For 7 point defects in crystals that contain arsenic we calculated the distance to the site's neighbours, density of states near the Fermi level and change in volume per atom with r2SCAN in VASP 6.6.1, and the table collects those values.

| crystal | crystal structure | defect | mean distance to neighbours (Å) | DOS within 0.4 eV of the Fermi level (states/eV per atom) | change in volume (%) |
|---|---|---|---|---|---|
| SrCo2As2 | I4/mmm | 25% Si | 2.24 | 0.517 | −3.0 |
| Nb2AsC | P6_3/mmc | 25% B | 2.29 | 0.301 | 0.8 |
| Al2AsN | P3m1 | Si-doped, cell of 36 atoms | 2.40 | 0.111 | 3.9 |
| GaB5As3P3 | P3m1 | Pb-doped, cell of 36 atoms | 2.56 | 0.083 | 5.9 |
| PtAs | NiAs type | 6.25% Ge | 2.58 | 0.479 | −0.2 |
| WMoAs2P2 | Cm | 25% Te | 2.67 | 0.288 | 4.4 |
| Nb3AsP2 | Imm2 | 25% Pb | 2.75 | 0.313 | 2.4 |

Now compare change in volume per atom with density of states near the Fermi level: crystals with a larger change in volume per atom mostly have a lower density of states near the Fermi level. If you compare WMoAs2P2 with 25% Te with Si-doped Al2AsN, it goes against the trend. WMoAs2P2 with 25% Te has the larger change in volume per atom (4.4 % against 3.9 %), and still its density of states near the Fermi level (0.288 states/eV per atom) is higher than that of Si-doped Al2AsN (0.111 states/eV per atom). For density of states near the Fermi level, the two ends are SrCo2As2 with 25% Si at 0.517 states/eV per atom and Pb-doped GaB5As3P3 at 0.083 states/eV per atom.